Shear modulus and bulk modulus across crystals that contain vanadium

The table below lists 18 crystals that contain vanadium with their shear modulus and bulk modulus, all calculated with MACE-MPA-0 in MACE 0.3.16.

| crystal | structure | shear modulus (GPa) | bulk modulus (GPa) |
|---|---|---|---|
| ZrVN2 | P-6m2 | 116.51 | 214.9 |
| V3AlC2 | P6_3/mmc | 131.61 | 231.5 |
| MgVO3 | Cmcm | 33.30 | 101.8 |
| HfTiNbVO8 | Pmmm | 87.76 | 191.9 |
| TaVC2 | P2/m | 182.87 | 304.4 |
| TiVCN | P3m1 | 145.89 | 275.2 |
| NbVO4 | Imm2 | 19.82 | 117.0 |
| VZnO3 | Cmcm | 24.15 | 108.2 |
| HfV3O8 | C2/m | 91.80 | 211.0 |
| TiVGe | P-62m | 68.96 | 155.8 |
| HfVCrN3 | I4mm | 88.93 | 215.8 |
| V3Cu3Sn2 | P-6m2 | 43.83 | 111.2 |
| Ta3NbV2AsP5 | Cm | 119.06 | 196.5 |
| HfTiV2N4 | P2/m | 113.80 | 243.3 |
| Hf2TiVN4 | P2/m | 120.83 | 233.1 |
| VReB4 | P-6m2 | 159.70 | 251.8 |
| Ti2V2CN | Pm | 100.11 | 236.1 |
| ZrTi3VN5 | I4mm | 128.43 | 248.1 |

There is a tendency for the shear modulus to be higher where the bulk modulus is higher. Compare HfVCrN3 with Ta3NbV2AsP5: at 215.8 GPa against 196.5 GPa, the bulk modulus of HfVCrN3 is higher, while its shear modulus of 88.93 GPa is lower than the 119.06 GPa of Ta3NbV2AsP5. HfTiV2N4 and V3AlC2 are another exception: HfTiV2N4 has the higher bulk modulus (243.3 GPa against 231.5 GPa), yet its shear modulus is lower, at 113.80 GPa compared with 131.61 GPa for V3AlC2.